In this example we look at 7 crystals that contain titanium. For each of them the table gives the phonon-limited resistivity at 300 K, Fermi velocity, product of resistivity and mean free path and electron–phonon coupling constant, all calculated with PBEsol using the unnamed code.

```
crystal          resistivity from phonons at 300 K (μΩ cm)  mean Fermi velocity (×10⁵ m/s)  resistivity × mean free path (×10⁻¹⁶ Ω m²)  electron–phonon coupling λ
TiPd2 (Immm)                                            14                             3.9                                        12.6                         0.3
TiW3 (Fm-3m)                                             7                             5.9                                         6.2                         0.3
ZrTi2C (Cmmm)                                           29                             2.8                                        10.8                         0.4
ZrTi2O (Cmmm)                                           29                             2.9                                        13.4                         0.4
TiN (P6_3/mmc)                                          17                             4.8                                         8.5                         0.7
TiN (NiAs type)                                         18                             4.1                                        10.3                         0.4
ZrTi2N (Cmmm)                                           17                             3.6                                        17.6                         0.2
```

There is a clear inverse trend between the phonon-limited resistivity at 300 K and the Fermi velocity. On the whole, the crystals with a higher phonon-limited resistivity at 300 K show a lower Fermi velocity. We should not expect the rule to hold for every pair. For TiN (P6_3/mmc) and TiPd2, the phonon-limited resistivity at 300 K values are 17 μΩ cm and 14 μΩ cm, so TiN (P6_3/mmc) has the higher one, but the Fermi velocity values are 4.8 ×10⁵ m/s and 3.9 ×10⁵ m/s, and the Fermi velocity of TiN (P6_3/mmc) is higher. If we separate the crystals that contain zirconium from the others, we find a mean Fermi velocity of 3.1 ×10⁵ m/s for these 3 and 4.7 ×10⁵ m/s for the remaining ones. Of all the crystals listed, TiW3 has the highest Fermi velocity (5.9 ×10⁵ m/s) and ZrTi2C the lowest (2.8 ×10⁵ m/s).